## The electron affinity, ionisation energy and surface energy of films with (010) faces that contain antimony

For 12 films with (010) faces that contain antimony, we calculated the electron affinity, ionisation energy and surface energy with PBE, using VASP, and gathered the results in the table.

| crystal | crystal structure | film | electron affinity (eV) | ionisation energy (eV) | surface energy (J/m²) |
|---|---|---|---|---|---|
| KSb(010) | P2_1/c | 10.6 Å | 3.1 | 3.14 | 0.317 |
| CdSb4(010) | P2_1/c | 12.1 Å | 4.3 | 4.45 | 0.306 |
| Ga3Sb2As(010) | Imm2 | 12.9 Å | 4.2 | 4.55 | 0.447 |
| Ga2InSb3(010) | Imm2 | 6.7 Å | 4.5 | 4.58 | 0.436 |
| AlGa2Sb2As(010) | Imm2 | 8.6 Å | 3.9 | 4.66 | 0.489 |
| Al2GaSb3(010) | Imm2 | 6.6 Å | 4.7 | 4.74 | 0.586 |
| Al3Ga2Sb5(010) | Cm | 6.6 Å | 4.7 | 4.78 | 0.530 |
| AlGaInBSb4(010) | Cm | 6.4 Å | 4.8 | 4.79 | 0.335 |
| InSb3Te4Se2(010) | Cm | 6.3 Å | 4.7 | 4.80 | 0.275 |
| Ga3Sb2P(010) | Imm2 | 6.3 Å | 4.7 | 4.83 | 0.512 |
| CuSbS2(010) | Pnma | 9.6 Å | 4.3 | 5.03 | 0.237 |
| Al6SbAs4P(010) | Cm | 6.1 Å | 5.0 | 5.09 | 0.751 |

Here ionisation energy and electron affinity go hand in hand. Where the ionisation energy is higher, the electron affinity is usually larger too. Not every crystal fits. CuSbS2(010) has an ionisation energy of 5.03 eV and Al2GaSb3(010) one of 4.74 eV, so the ionisation energy of CuSbS2(010) is higher. Yet the electron affinity of CuSbS2(010) is smaller: 4.3 eV against 4.7 eV. The same thing happens with AlGa2Sb2As(010) and CdSb4(010). With 4.66 eV, AlGa2Sb2As(010) has the higher ionisation energy of the two (CdSb4(010) has 4.45 eV), and still its electron affinity is smaller, at 3.9 eV against 4.3 eV for CdSb4(010).